VASP calculations at the PBEsol level were carried out for 17 crystals of space group F-43m that contain iridium, and the resulting lattice parameter a, formation energy and density are tabulated below. Mean atomic masses are obtained from the formulas alone and were not calculated.

| crystal | a (Å) | formation energy (eV/atom) | mean atomic mass (u) | density (g/cm³) |
|---|---|---|---|---|
| MgTiGaIr | 6.178 | -0.58 | 83.53 | 9.411 |
| MgZrInIr | 6.558 | -0.51 | 105.64 | 9.949 |
| TiZnGaIr | 6.100 | -0.53 | 93.80 | 10.982 |
| TiAlIrRu | 6.037 | -0.98 | 92.03 | 11.116 |
| TiCu2Ir | 5.959 | -0.26 | 91.79 | 11.526 |
| AlCoCuIr | 5.807 | -0.25 | 85.42 | 11.589 |
| NiCuIrRu | 5.868 | 0.30 | 103.88 | 13.660 |
| SrScIr4 | 7.489 | -0.42 | 150.24 | 14.253 |
| YScIr4 | 7.415 | -0.76 | 150.46 | 14.707 |
| CaZrIr4 | 7.407 | -0.55 | 150.03 | 14.712 |
| ScTiIr4 | 7.267 | -0.53 | 143.62 | 14.912 |
| TiAlIr4 | 7.211 | -0.17 | 140.62 | 14.948 |
| ScZrIr4 | 7.338 | -0.71 | 150.84 | 15.213 |
| GdMgIr4 | 7.418 | -0.50 | 158.41 | 15.468 |
| GdScIr4 | 7.427 | -0.74 | 161.85 | 15.741 |
| TiIr4Mo | 7.177 | -0.04 | 152.12 | 16.396 |
| ScHfIr4 | 7.322 | -0.69 | 165.39 | 16.792 |

Crystals with a higher mean atomic mass tend to have a larger lattice parameter a as well. An exception is formed by ScHfIr4 and SrScIr4: the mean atomic mass of ScHfIr4 (165.39 u) is higher than that of SrScIr4 (150.24 u), yet its lattice parameter a (7.322 Å) is smaller than that of SrScIr4 (7.489 Å). The 3 crystals that contain copper have a mean lattice parameter a of 5.878 Å, the others one of 7.025 Å. In the series ScTiIr4 7.267 Å, ScZrIr4 7.338 Å, ScHfIr4 7.322 Å, a single element is replaced by the next one down its group, but the lattice parameter a does not change in one direction throughout. Of all entries, the lattice parameter a is largest for SrScIr4 (7.489 Å) and smallest for AlCoCuIr (5.807 Å).